**Data set of films with (0001) faces: mean nearest-neighbour distance and surface energy**

The mean nearest-neighbour distance and surface energy listed here for 7 films with (0001) faces are calculated values. We obtained them with PET-MAD-S 1.6 in UPET.

```
crystal	crystal structure	film	mean nearest-neighbour distance (Å)	surface energy (J/m²)
TiW2(0001)	CdI2 type	13.7 Å	2.6424	4.0
Ge3N4(0001)	P6_3/m	4.6 Å	1.7787	2.3
In2O3(0001)	R-3c	9.7 Å	2.0770	1.4
ThCd3(0001)	P6_3/mmc	4.9 Å	3.0352	1.0
CaMg2Sb2(0001)	P-3m1	7.5 Å	2.8651	0.6
Na3P(0001)	P6_3/mmc	13.2 Å	2.8823	0.4
Na3Bi(0001)	P6_3/mmc	14.0 Å	3.2437	0.4
```

The mean nearest-neighbour distance and the surface energy mostly move in opposite directions: a larger mean nearest-neighbour distance usually comes with a lower surface energy. TiW2(0001) and Ge3N4(0001) go against this tendency. TiW2(0001) has the larger mean nearest-neighbour distance of the two (2.6424 Å against 1.7787 Å), yet its surface energy (4.0 J/m²) is higher than that of Ge3N4(0001) (2.3 J/m²).